**Calculated minimum direct gap, effective electron mass and mean nearest-neighbour distance of crystals of three elements**

The table lists the minimum direct gap, effective electron mass and mean nearest-neighbour distance of 11 crystals of three elements, calculated with LDA in CP2K 2026.2.

| crystal | minimum direct gap (eV) | electron mass (mₑ) | mean nearest-neighbour distance (Å) |
|---|---|---|---|
| KMgBi (P4/nmm) | 0.552 | 0.065 | 3.174 |
| AlClO (Pmmn) | 5.998 | 0.377 | 1.992 |
| Ca3AsI3 (Pm-3m) | 1.117 | 0.293 | 3.039 |
| NaSbO3 (R-3) | 2.780 | 0.376 | 2.054 |
| B5As2P3 (R3m) | 2.668 | 0.309 | 1.958 |
| Si5GeC6 (P31m) | 2.276 | 0.340 | 1.874 |
| Sn3SO6 (Cmcm) | 2.457 | 0.724 | 1.836 |
| Na2ZnSe2 (Ibam) | 1.840 | 0.167 | 2.606 |
| Mg2PCl (P-6m2) | 0.710 | 0.256 | 2.588 |
| SbSI (Pnma) | 1.508 | 0.296 | 2.705 |
| InAlN2 (Pca2_1) | 1.706 | 0.208 | 1.939 |

- A larger minimum direct gap tends to go with a larger effective electron mass.
- Na2ZnSe2 and Ca3AsI3 run against this: Na2ZnSe2 has the larger minimum direct gap (1.840 eV against 1.117 eV), yet its effective electron mass is smaller (0.167 mₑ against 0.293 mₑ).
- Sn3SO6 has the largest effective electron mass, 0.724 mₑ, and KMgBi the smallest, 0.065 mₑ.